The following table holds 6 crystals of four elements together with their density, mean nearest-neighbour distance, transverse speed of sound and Young's modulus, all calculated by me with PET-OMat-S in UPET 0.3.1.

| crystal | structure | density (g/cm³) | mean nearest-neighbour distance (Å) | transverse speed of sound (km/s) | Young's modulus (GPa) |
|---|---|---|---|---|---|
| Ni3PdRu4Si4 | Pm | 8.75 | 2.3818 | 2.99 | 209.6 |
| NbAlCuRh | P4mm | 8.22 | 2.6163 | 3.12 | 206.5 |
| Na3InCo2O6 | C2/m | 5.11 | 2.0808 | 3.60 | 164.9 |
| Fe6SiGeSn | P-6 | 7.72 | 2.4065 | 2.18 | 100.6 |
| CaTi2PbO6 | Pmm2 | 5.36 | 1.9742 | 2.62 | 93.4 |
| SrYbMg4Sb4 | P2/m | 4.88 | 2.9320 | 2.02 | 51.6 |

In most cases, the crystal with the higher transverse speed of sound also has the higher Young's modulus. Not every pair follows this. For Na3InCo2O6 the transverse speed of sound is 3.60 km/s and for Ni3PdRu4Si4 it is 2.99 km/s, so Na3InCo2O6 has the higher transverse speed of sound, yet the Young's modulus of Na3InCo2O6, 164.9 GPa, is lower than that of Ni3PdRu4Si4, 209.6 GPa.